For 15 crystals that contain nickel, the densities of states near the Fermi level were calculated with r2SCAN, using VASP 6.6.1, and the results are collected in the table. Structural relaxation was not part of these runs. It had been done before, with LDA. The mean atomic mass is given for reference and is obtained from the formula alone.

| crystal | structure | DOS within 0.2 eV of the Fermi level (states/eV per atom) | mean atomic mass (u) |
|---|---|---|---|
| Mg2Co3Ni3C2 | P-4m2 | 0.54 | 42.55 |
| Ni2Pt3Ru5 | P2/m | 1.26 | 120.80 |
| Co3Ni3Pt2 | P4mm | 0.89 | 92.88 |
| Fe5Ni2Pt3 | P2/m | 0.50 | 98.19 |
| FeNi3Pt4 | P-4m2 | 0.78 | 126.53 |
| NiMo2B2 | Immm | 0.34 | 54.44 |
| LuNi2B2C | I4/mmm | 0.47 | 54.33 |
| Fe3Ni4Pt | I4/mmm | 0.56 | 74.67 |
| Ni2Cu5 | R-3m | 0.51 | 62.16 |
| NiPtSiGe | Pm | 0.23 | 88.62 |
| MnFe2NiB4 | Pm | 0.30 | 33.57 |
| Cs2TlNiF6 | Fm-3m | 0.15 | 64.29 |
| Sc2Ni2Sn | P4/mbm | 0.63 | 65.20 |
| Fe3Ni3Pt2 | P4mm | 0.62 | 91.72 |
| CoNi2Si6 | Immm | 0.12 | 38.31 |

Crystals with a higher density of states near the Fermi level tend to have a higher mean atomic mass as well. Compare Mg2Co3Ni3C2 with NiPtSiGe: although Mg2Co3Ni3C2 has the higher density of states near the Fermi level, 0.54 states/eV per atom as opposed to 0.23 states/eV per atom, its mean atomic mass (42.55 u) is lower than that of NiPtSiGe (88.62 u). No crystal here exceeds Ni2Pt3Ru5 in density of states near the Fermi level, which reaches 1.26 states/eV per atom, and none falls below CoNi2Si6, which comes to 0.12 states/eV per atom.